**Computed electron affinity, band gap and ionisation energy of films with (11-20) faces**

Below are the electron affinity, band gap and ionisation energy of 10 films with (11-20) faces. All values were calculated at the HSE06@PBE level with GPAW. The geometries used here come from an earlier relaxation with PBEsol.

```
crystal           crystal structure                    film  electron affinity (eV)  band gap (eV)  ionisation energy (eV)
InAlSb2(11-20)                  R3m                  11.2 Å                     3.9            1.0                    4.95
Al2GaSb3(11-20)                   –  9 Å, Sb at the surface                     3.9            1.2                    5.05
ZnCd2Te2S(11-20)               P3m1                   6.5 Å                     3.5            2.4                    5.88
ZnCdTe2(11-20)                  R3m                   8.9 Å                     3.3            2.4                    5.69
CdPbSeS(11-20)                  R3m                   4.0 Å                     3.2            2.5                    5.63
Na3LiS4(11-20)                P-6m2                   8.6 Å                     2.4            2.4                    4.80
LiYS2(11-20)                   R-3m                   7.7 Å                     2.4            3.3                    5.69
AlBN2(11-20)                   P3m1                  10.0 Å                     2.1            3.8                    5.89
Li2HCl(11-20)                  R-3m                  11.6 Å                     1.5            4.6                    6.14
LaAgO2(11-20)                  R-3m                   5.7 Å                     1.4            3.5                    4.89
```

Crystals with a larger band gap tend to have a smaller electron affinity, although the trend is not strict. One departure from the trend: CdPbSeS(11-20) has a larger band gap than Na3LiS4(11-20) (2.5 eV versus 2.4 eV), while its electron affinity is larger (3.2 eV versus 2.4 eV). InAlSb2(11-20) shows the smallest band gap (1.0 eV), and Li2HCl(11-20) the largest (4.6 eV).